Using MACE, the density and lattice parameter a were calculated at the MACE-MPA-0 level for 10 crystals of space group I4/mcm that contain lead, and the values are summarised in the following table. The column for mean atomic mass requires no calculation, since it is fixed by the formula of each crystal.

| crystal | density (g/cm³) | mean atomic mass (u) | a (Å) |
|---|---|---|---|
| AuPb2 | 12.6 | 203.8 | 7.458 |
| RuPbO3 | 9.3 | 71.3 | 5.609 |
| PbTiO3 | 8.0 | 60.6 | 5.613 |
| BaPbO3 | 7.9 | 78.5 | 6.103 |
| CdPbTe2 | 7.7 | 143.7 | 8.114 |
| SrPbO3 | 7.4 | 68.6 | 5.934 |
| CdPbS2 | 6.9 | 95.9 | 7.312 |
| CaPbO3 | 6.8 | 59.1 | 5.837 |
| PdPbF4 | 6.5 | 64.9 | 6.010 |
| MgPbSe2 | 6.4 | 97.4 | 7.576 |

A higher mean atomic mass is, on the whole, accompanied by a larger lattice parameter a. RuPbO3 and CaPbO3 depart from this pattern: with 71.3 u against 59.1 u, RuPbO3 has the higher mean atomic mass, yet its lattice parameter a of 5.609 Å is smaller than the 5.837 Å found for CaPbO3.